Given below: mean nearest-neighbour distance and ionisation energy of 17 films with (110) faces. All values were calculated with r2SCAN, using the unnamed plane-wave code.

| crystal | crystal structure | film | mean nearest-neighbour distance (Å) | ionisation energy (eV) |
|---|---|---|---|---|
| Cs4TlCl5(110) | I4 | 7.6 Å | 3.29 | 5.169 |
| BaSe(110) | rock salt | 11.6 Å | 3.23 | 3.915 |
| InSb(110) | zinc blende | 4.6 Å | 2.79 | 5.007 |
| MgHgTe2(110) | I-42d | 9.1 Å | 2.76 | 5.636 |
| InAgSe2(110) | I-42d | 6.4 Å | 2.56 | 5.908 |
| In2AsP(110) | – | 8 Å, As at the surface | 2.56 | 5.246 |
| Mg5Zn5Te6S4(110) | – | 11 Å, S at the surface | 2.49 | 5.579 |
| GaInP2(110) | Pmn2_1 | 10.7 Å | 2.40 | 4.809 |
| GaP(110) | zinc blende | 15.4 Å | 2.34 | 5.539 |
| YSc3InN5(110) | I4mm | 4.6 Å | 2.17 | 3.354 |
| HfO2(110) | – | 11 Å, O at the surface | 2.04 | 5.865 |
| Ti3Pb2O8(110) | C2/m | 10.6 Å | 1.94 | 5.705 |
| NbVO4(110) | I4_1md | 9.4 Å | 1.90 | 5.668 |
| GeO2(110) | rutile | 15.6 Å | 1.85 | 8.150 |
| Mg2V2O7(110) | C2/m | 15.1 Å | 1.77 | 7.777 |
| ThSiO4(110) | I4_1/amd | 7.6 Å | 1.75 | 7.239 |
| SnSiO4(110) | C222_1 | 5.1 Å | 1.70 | 8.611 |

SnSiO4(110) has the highest ionisation energy in the table, 8.611 eV, and YSc3InN5(110) the lowest, 3.354 eV. The mean nearest-neighbour distance tends to be smaller where the ionisation energy is higher. This does not hold for MgHgTe2(110) and YSc3InN5(110). The ionisation energy of MgHgTe2(110), 5.636 eV, exceeds the 3.354 eV of YSc3InN5(110), but the mean nearest-neighbour distance of MgHgTe2(110) is larger: 2.76 Å against 2.17 Å. Likewise, InAgSe2(110) has a higher ionisation energy than GaP(110) (5.908 eV compared with 5.539 eV), whereas its mean nearest-neighbour distance is larger (2.56 Å compared with 2.34 Å). Of the crystals, 7 contain oxygen. Their mean ionisation energy is 7.002 eV, against 5.016 eV for the others. Cs4TlCl5(110) and In2AsP(110): ionisation energy 5.169 eV and 5.246 eV, mean nearest-neighbour distance 3.29 Å and 2.56 Å. Almost equal in the one, clearly apart in the other.